### Computed volume per atom, band gap and density for crystals that contain zinc

Using r2SCAN in the unnamed plane-wave code, we computed the volume per atom, band gap and density of 12 crystals that contain zinc. The table summarizes what came out. These results do not establish that each crystal can be made. Some of them exist only as calculated structures.

\begin{tabular}{lrrr}
\hline
crystal & volume per atom (Å³) & band gap (eV) & density (g/cm³) \\
\hline
ZnCu2SiS4 (I-4) & 17.92 & 2.06 & 4.041 \\
K2ZnHgAs2 (P-6m2) & 28.32 & 0.00 & 4.827 \\
ZnSiO3 (C2/m) & 9.44 & 3.55 & 4.978 \\
Zn2Cd4Te3S3 (C2) & 27.78 & 1.06 & 5.276 \\
MgZn3Pb2Se6 (P31m) & 27.96 & 1.03 & 5.486 \\
ZnTe (wurtzite) & 28.58 & 1.83 & 5.605 \\
Zn2CdO3 (P3m1) & 13.17 & 0.39 & 6.121 \\
ZnTe (P6\_222) & 25.91 & 0.98 & 6.183 \\
ZnAlCuSb2 (Pmmm) & 21.37 & 0.00 & 6.207 \\
ZnCu5O6 (Amm2) & 10.63 & 0.00 & 6.236 \\
ZnSe (NiAs type) & 18.96 & 0.00 & 6.321 \\
ThLa3Zn2 (Fmm2) & 27.99 & 0.00 & 7.707 \\
\hline
\end{tabular}

In most rows, a higher density is paired with a smaller band gap. Treat this as a tendency, not a rule. When ZnTe (wurtzite) and K2ZnHgAs2 are compared, the tendency is reversed: ZnTe (wurtzite) has the higher density, 5.605 g/cm³ against 4.827 g/cm³, yet its band gap is larger, 1.83 eV against 0.00 eV. The density spans a range from 4.041 g/cm³ for ZnCu2SiS4 up to 7.707 g/cm³ for ThLa3Zn2.